### Fermi velocity and density of states near the Fermi level in crystals that contain aluminium

Calculations with PBEsol, performed in FLEUR, provide the Fermi velocity and density of states near the Fermi level of 12 crystals that contain aluminium, which are shown in the table. The crystal structures were relaxed beforehand with a different method, r2SCAN. While the other quantities were calculated, the mean atomic mass is obtained simply from the formula.

| crystal | mean Fermi velocity (×10⁵ m/s) | DOS within 0.2 eV of the Fermi level (states/eV per atom) | mean atomic mass (u) |
|---|---|---|---|
| Hf2AlC (R-3m) | 5.423 | 0.293 | 98.99 |
| Al2NiAg (Heusler) | 10.860 | 0.230 | 55.13 |
| TiAl (P4/mmm) | 3.587 | 0.921 | 37.42 |
| MnAlNi2 (Heusler) | 4.222 | 0.682 | 49.83 |
| NbAlCu2 (P4/mmm) | 4.846 | 0.628 | 61.75 |
| Ti2AlMo (Heusler) | 3.133 | 0.713 | 54.67 |
| BaAlGa (P-6m2) | 3.128 | 0.701 | 78.01 |
| AlAuSe2 (P-3m1) | 3.408 | 0.332 | 95.47 |
| Al2RhIr (P4/mmm) | 4.450 | 0.277 | 87.27 |
| AlBC (P-6m2) | 10.134 | 0.170 | 16.60 |
| TiAl3 (Cu3Au type) | 5.193 | 0.594 | 32.20 |
| AlAgRe2 (P4/mmm) | 4.066 | 0.925 | 126.82 |

Among the crystals in the table, Al2NiAg has the highest Fermi velocity, at 10.860 ×10⁵ m/s, and BaAlGa the lowest, at 3.128 ×10⁵ m/s. Crystals with a higher Fermi velocity tend to have a lower density of states near the Fermi level, although the relation is not strict. Not every pair follows this rule. With 4.222 ×10⁵ m/s against 3.408 ×10⁵ m/s, MnAlNi2 has a higher Fermi velocity than AlAuSe2, but its density of states near the Fermi level is higher: 0.682 states/eV per atom compared with 0.332 states/eV per atom.